Calculated shear modulus, elastic constant C33 and longitudinal speed of sound for crystals of three elements

This table collects calculated shear modulus, elastic constant C33 and longitudinal speed of sound for 16 crystals of three elements. The method throughout is MACE-MPA-0, and the program is MACE.

```
crystal   structure  shear modulus (GPa)  C33 (GPa)  longitudinal speed of sound (km/s)
TaMo3N4       P-6m2               181.20     780.58                                7.73
Hf4NbN5        R-3m               123.12     409.58                                5.93
Hf2VN3       I4/mmm               116.52     428.66                                6.07
TiCo2Ir      P4/mmm               100.16     213.12                                5.41
Co2NiCu      P4/mmm                91.81     277.19                                5.92
Fe3Ni4Pt     P4/mmm                88.61     316.24                                5.56
CrFeNi2        P4mm                81.69     300.65                                5.99
Mn2FeNi      P4/mmm                63.93     156.48                                5.28
AlNi2Si      P4/mmm                44.10     185.39                                6.20
Pt4SiGe3       I4mm                42.00     321.71                                3.99
Ga7As3P4        R3m                39.83     142.33                                5.33
Al4CuAg        I422                25.50     162.90                                5.19
In2AsP         P3m1                24.89     111.10                                4.30
GaInSb2       P-4m2                21.03      63.52                                3.68
CaHfO2          R3m                18.13      82.97                                3.92
Cd3Se2S       I-4m2                13.10      51.02                                3.44
```

The elastic constant C33 ranges from 51.02 GPa for Cd3Se2S to 780.58 GPa for TaMo3N4. As a rule, crystals with a higher elastic constant C33 also have a higher shear modulus, though the tendency is not strict. Pt4SiGe3 and TiCo2Ir show an exception. The elastic constant C33 is higher for Pt4SiGe3 (321.71 GPa, against 213.12 GPa for TiCo2Ir), yet the shear modulus of Pt4SiGe3 is lower: 42.00 GPa against 100.16 GPa. Averaged over the 3 crystals that contain nitrogen, the elastic constant C33 is 539.61 GPa, compared with 183.43 GPa for the rest.